We compute the change in volume per atom, substitution energy and distance to the site's neighbours of 11 chlorine-doped crystals with SevenNet-0, using SevenNet, and collect the results in the table.

```json
[
  {"crystal": "Mn6Ni16P7", "crystal structure": "Fm-3m", "defect": "Cl-doped, cell of 29 atoms", "change in volume (%)": 1.300, "substitution energy (eV)": 5.130, "mean distance to neighbours (Å)": 2.31},
  {"crystal": "SnSiO4", "crystal structure": "P2_1", "defect": "Cl-doped, cell of 24 atoms", "change in volume (%)": 5.793, "substitution energy (eV)": 2.773, "mean distance to neighbours (Å)": 2.23},
  {"crystal": "Zr6CN3", "crystal structure": "R3", "defect": "Cl-doped, cell of 40 atoms", "change in volume (%)": 1.658, "substitution energy (eV)": 1.669, "mean distance to neighbours (Å)": 2.51},
  {"crystal": "CuO", "crystal structure": "P4_2/mmc", "defect": "Cl-doped, cell of 32 atoms", "change in volume (%)": 2.695, "substitution energy (eV)": 1.330, "mean distance to neighbours (Å)": 2.18},
  {"crystal": "Nb6AlSiC4", "crystal structure": "P-6m2", "defect": "Cl-doped, cell of 48 atoms", "change in volume (%)": 1.577, "substitution energy (eV)": 0.696, "mean distance to neighbours (Å)": 2.49},
  {"crystal": "Zn6SeS5", "crystal structure": "P3m1", "defect": "Cl-doped, cell of 48 atoms", "change in volume (%)": 0.622, "substitution energy (eV)": 0.121, "mean distance to neighbours (Å)": 2.55},
  {"crystal": "OsO3", "crystal structure": "ReO3 type", "defect": "Cl-doped, cell of 32 atoms", "change in volume (%)": -4.727, "substitution energy (eV)": 0.069, "mean distance to neighbours (Å)": 2.27},
  {"crystal": "ZrSe2", "crystal structure": "Pca2_1", "defect": "Cl-doped, cell of 24 atoms", "change in volume (%)": 0.492, "substitution energy (eV)": -0.388, "mean distance to neighbours (Å)": 2.84},
  {"crystal": "Cd4HgS5", "crystal structure": "R3m", "defect": "Cl-doped, cell of 30 atoms", "change in volume (%)": 1.478, "substitution energy (eV)": -0.813, "mean distance to neighbours (Å)": 2.87},
  {"crystal": "PbS", "crystal structure": "rock salt", "defect": "Cl-doped, cell of 32 atoms", "change in volume (%)": 1.495, "substitution energy (eV)": -0.819, "mean distance to neighbours (Å)": 3.16},
  {"crystal": "Th3YP8", "crystal structure": "Pm", "defect": "Cl-doped, cell of 24 atoms", "change in volume (%)": 2.313, "substitution energy (eV)": -1.984, "mean distance to neighbours (Å)": 3.17}
]
```

- A larger distance to the site's neighbours tends to go with a lower substitution energy in this set.
- One exception involves Cl-doped Mn6Ni16P7 and Cl-doped CuO. The distance to the site's neighbours of Cl-doped Mn6Ni16P7 is larger (2.31 Å against 2.18 Å), but its substitution energy is higher (5.130 eV against 1.330 eV).
- The substitution energy ranges from -1.984 eV for Cl-doped Th3YP8 to 5.130 eV for Cl-doped Mn6Ni16P7.

All defects here carry no charge. Their energies assume that atoms are exchanged with the pure elements.